Here I report calculated change in volume per atom and distance to the site's neighbours for 18 point defects in crystals that contain selenium. All values come from MACE-MPA-0 calculations carried out in MACE 0.3.16.

```json
[
  {"crystal": "Cu2SeO", "crystal structure": "P-4m2", "defect": "12.5% F", "change in volume (%)": 0.922, "mean distance to neighbours (Å)": 2.198},
  {"crystal": "Zn3Be2Te3Se2", "crystal structure": "R3m", "defect": "P-doped, cell of 30 atoms", "change in volume (%)": -2.581, "mean distance to neighbours (Å)": 2.310},
  {"crystal": "Zn4Se3S", "crystal structure": "Cm", "defect": "16.7% As", "change in volume (%)": 0.361, "mean distance to neighbours (Å)": 2.429},
  {"crystal": "ZnSe", "crystal structure": "wurtzite", "defect": "5.56% Al, +2% biaxial strain in the (0001) plane", "change in volume (%)": -0.373, "mean distance to neighbours (Å)": 2.456},
  {"crystal": "Rb2Pd3Se4", "crystal structure": "Fddd", "defect": "Au-doped, cell of 36 atoms", "change in volume (%)": 1.044, "mean distance to neighbours (Å)": 2.547},
  {"crystal": "FeSe2", "crystal structure": "Pnnm", "defect": "I-doped, cell of 24 atoms", "change in volume (%)": 3.564, "mean distance to neighbours (Å)": 2.575},
  {"crystal": "Ti5Se4", "crystal structure": "I4/m", "defect": "Cl-doped, cell of 27 atoms", "change in volume (%)": -0.623, "mean distance to neighbours (Å)": 2.594},
  {"crystal": "NaCrSe2", "crystal structure": "R-3m", "defect": "V-doped, cell of 28 atoms", "change in volume (%)": 0.123, "mean distance to neighbours (Å)": 2.601},
  {"crystal": "Al2CuAsSe2", "crystal structure": "I-4m2", "defect": "Bi-doped, cell of 30 atoms", "change in volume (%)": 2.329, "mean distance to neighbours (Å)": 2.678},
  {"crystal": "CdSe", "crystal structure": "zinc blende", "defect": "Hg-doped, cell of 32 atoms", "change in volume (%)": 0.184, "mean distance to neighbours (Å)": 2.724},
  {"crystal": "MgHgSe2", "crystal structure": "P6_3mc", "defect": "Sb-doped, cell of 32 atoms", "change in volume (%)": 1.816, "mean distance to neighbours (Å)": 2.751},
  {"crystal": "Mg6TeSe3S2", "crystal structure": "P3m1", "defect": "Cl-doped, cell of 36 atoms", "change in volume (%)": 0.733, "mean distance to neighbours (Å)": 2.812},
  {"crystal": "ZnCd4Se2S3", "crystal structure": "R3m", "defect": "Cl-doped, cell of 30 atoms", "change in volume (%)": 1.458, "mean distance to neighbours (Å)": 2.823},
  {"crystal": "ZnHgTeSe", "crystal structure": "R3m", "defect": "In-doped, cell of 28 atoms", "change in volume (%)": 2.393, "mean distance to neighbours (Å)": 2.827},
  {"crystal": "Ga4CdSb4Se", "crystal structure": "R3m", "defect": "I-doped, cell of 40 atoms", "change in volume (%)": 1.382, "mean distance to neighbours (Å)": 3.022},
  {"crystal": "CaSe", "crystal structure": "rock salt", "defect": "Cl-doped, cell of 32 atoms", "change in volume (%)": -1.481, "mean distance to neighbours (Å)": 3.041},
  {"crystal": "PbSe", "crystal structure": "rock salt", "defect": "Cl-doped, cell of 32 atoms", "change in volume (%)": 0.497, "mean distance to neighbours (Å)": 3.211},
  {"crystal": "BaPbSeS", "crystal structure": "R3m", "defect": "K-doped, cell of 28 atoms", "change in volume (%)": -0.298, "mean distance to neighbours (Å)": 3.306}
]
```

Within this table, the distance to the site's neighbours and the change in volume per atom appear to be unrelated.